# Crystals of space group P1 that contain phosphorus: band gap, mean nearest-neighbour distance and formation energy

This table gives calculated band gap, mean nearest-neighbour distance and formation energy for 11 crystals of space group P1 that contain phosphorus. The method is PBEsol, and the calculations were done in the unnamed plane-wave code. Unlike the other columns, the mean atomic mass needs no calculation. The formula fixes it.

| crystal | band gap (eV) | mean nearest-neighbour distance (Å) | formation energy (eV/atom) | mean atomic mass (u) |
|---|---|---|---|---|
| Ni4BiAs3P4 | 0.0 | 2.2890 | −0.284 | 66.0 |
| AlGa3InBP6 | 1.1 | 2.2119 | −0.322 | 45.6 |
| Al5Ga2InAs2P6 | 1.4 | 2.3840 | −0.446 | 45.3 |
| Al4Ga2SbAs3P2 | 1.1 | 2.4113 | −0.374 | 54.7 |
| Al2In4SbAs4P | 0.3 | 2.4960 | −0.229 | 80.5 |
| Cd2SiGeAsP3 | 1.0 | 2.3476 | −0.134 | 61.7 |
| Ni4Bi3AsP4 | 0.0 | 2.3496 | −0.176 | 88.4 |
| Al3Ga2InAs2P4 | 1.3 | 2.3898 | −0.415 | 50.7 |
| Ga6In6Sb9As2P | 0.0 | 2.5801 | −0.114 | 99.3 |
| Ga4In2As3P3 | 0.6 | 2.4144 | −0.290 | 68.9 |
| Al3Ga2InAs4P2 | 1.1 | 2.4101 | −0.381 | 58.1 |

In most pairs of crystals, the one with the larger band gap has the lower mean atomic mass. Al2In4SbAs4P and Ni4BiAs3P4 go against this. Although Al2In4SbAs4P has the larger band gap of the two (0.3 eV and 0.0 eV), its mean atomic mass of 80.5 u is higher than the 66.0 u of Ni4BiAs3P4. Splitting the table helps here. The 6 crystals that contain aluminium have a mean band gap of 1.1 eV, the others one of 0.3 eV.